A comparison of maximum atomic spin moment, density of states near the Fermi level and degree of spin polarisation near the Fermi level in crystals that contain iron

The 11 crystals that contain iron considered here were each calculated with PBE, using FLEUR, and their maximum atomic spin moment, density of states near the Fermi level and degree of spin polarisation near the Fermi level are collected in the table. All structures were first relaxed using PBEsol, and the present calculations were performed on these relaxed structures.

| crystal | structure | max. spin moment of an atom (μB) | DOS within 0.2 eV of the Fermi level (states/eV per atom) | degree of spin polarisation (%) |
|---|---|---|---|---|
| FeNi3 | Cmmm | 2.7 | 1.0 | 68 |
| FeCu | WC type | 2.3 | 0.8 | 32 |
| Ta4Fe2IrOs | R-3m | 1.7 | 0.8 | 29 |
| Fe3RuSn4 | R3 | 1.7 | 0.9 | 67 |
| Sr2VFeO6 | P4/mmm | 2.6 | 0.3 | 33 |
| FeCoAu | Pmm2 | 2.8 | 0.9 | 66 |
| FePdB | Ima2 | 2.3 | 0.6 | 42 |
| Fe3Pb | Fm-3m | 2.6 | 0.9 | 43 |
| FeWMoB2 | Cmmm | 1.6 | 0.5 | 33 |
| FeCoPd2 | Heusler | 3.1 | 1.4 | 86 |
| FeSe | NiAs type | 1.9 | 1.0 | 37 |

In the majority of cases, the crystals of higher density of states near the Fermi level are also those of higher degree of spin polarisation near the Fermi level. Ta4Fe2IrOs and Sr2VFeO6 go against this tendency. Ta4Fe2IrOs has the higher density of states near the Fermi level of the two (0.8 states/eV per atom against 0.3 states/eV per atom). Yet its degree of spin polarisation near the Fermi level is lower: 29 % against 33 %. The degree of spin polarisation near the Fermi level ranges from 29 % for Ta4Fe2IrOs to 86 % for FeCoPd2.